## A table of Young's modulus, transverse speed of sound and formation energy for crystals that contain carbon

Here we look at 11 crystals that contain carbon. For each one, PET-OMat-S calculations in UPET gave the Young's modulus, transverse speed of sound and formation energy shown in the table.

| crystal | Young's modulus (GPa) | transverse speed of sound (km/s) | formation energy (eV/atom) |
|---|---|---|---|
| HfTaVC2 (R3m) | 327 | 3.38 | -0.5913 |
| Hf2TiNb2C2N3 (Imm2) | 366 | 3.87 | -1.2053 |
| NbW3C2N2 (Pmm2) | 576 | 4.17 | -0.4071 |
| SnC (rock salt) | 249 | 3.61 | 1.2276 |
| Si5SnC6 (P31m) | 374 | 6.27 | -0.0562 |
| HfTaNbC3 (P-3m1) | 442 | 3.95 | -0.7531 |
| Si3Ge2Sn2PbC4 (P1) | 98 | 2.54 | 0.6194 |
| Ti3SiC4 (P-43m) | 125 | 3.57 | -0.0800 |
| VW2CN2 (Amm2) | 516 | 4.01 | -0.4449 |
| LaYNi2C4 (Pmm2) | 188 | 3.43 | -0.3368 |
| Hf2TaW2C5 (C2/m) | 432 | 3.51 | -0.4853 |

The Young's modulus ranges from 98 GPa for Si3Ge2Sn2PbC4 up to 576 GPa for NbW3C2N2. In most cases a crystal with a higher transverse speed of sound than another also has a higher Young's modulus. Not every pair follows this. For Ti3SiC4 and HfTaVC2 the transverse speed of sound is 3.57 km/s and 3.38 km/s, and the Young's modulus is 125 GPa and 327 GPa, so Ti3SiC4 has the higher transverse speed of sound but the lower Young's modulus. With 3.57 km/s and 3.51 km/s, Ti3SiC4 and Hf2TaW2C5 are close in transverse speed of sound, yet their Young's modulus is quite different, 125 GPa and 432 GPa. These calculations say nothing about whether each crystal can actually be made. Some exist only on paper.